## Table of ionisation energy and minimum direct gap for films that contain silver

Each of the 9 films that contain silver in the table was calculated with HSE06 in VASP, and the rows give the resulting ionisation energy and minimum direct gap. The geometries come from a prior relaxation with PBE, a method other than the one used for the properties.

```
crystal	crystal structure	film	ionisation energy (eV)	minimum direct gap (eV)
Ag2Se(001)	P2_12_12_1	15.4 Å	5.60	0.473
Ga2Ag2TeS3(110)	–	8 Å, Te at the surface	6.16	2.617
Ag2O(111)	Pn-3m	8.3 Å	5.83	1.482
AgCl(001)	rock salt	11.2 Å	6.62	3.806
ScAgS2(11-20)	R3m	5.6 Å	6.28	2.861
AlAgSe2(110)	I-42d	10.7 Å	6.46	2.662
CuAgCl2(11-20)	P3m1	5.9 Å	6.78	3.148
NaAgBrCl(11-20)	R3m	4.1 Å	7.46	4.379
AgBiS(010)	Pnma	4.4 Å	5.43	0.989
```

The ionisation energy and the minimum direct gap move mostly in the same direction: a higher ionisation energy usually goes with a larger minimum direct gap. Ag2Se(001) and AgBiS(010) go against this tendency: Ag2Se(001) has the higher ionisation energy (5.60 eV against 5.43 eV), yet its minimum direct gap is smaller, 0.473 eV against 0.989 eV. The 3 crystals that contain chlorine have a mean minimum direct gap of 3.778 eV, the others one of 1.847 eV.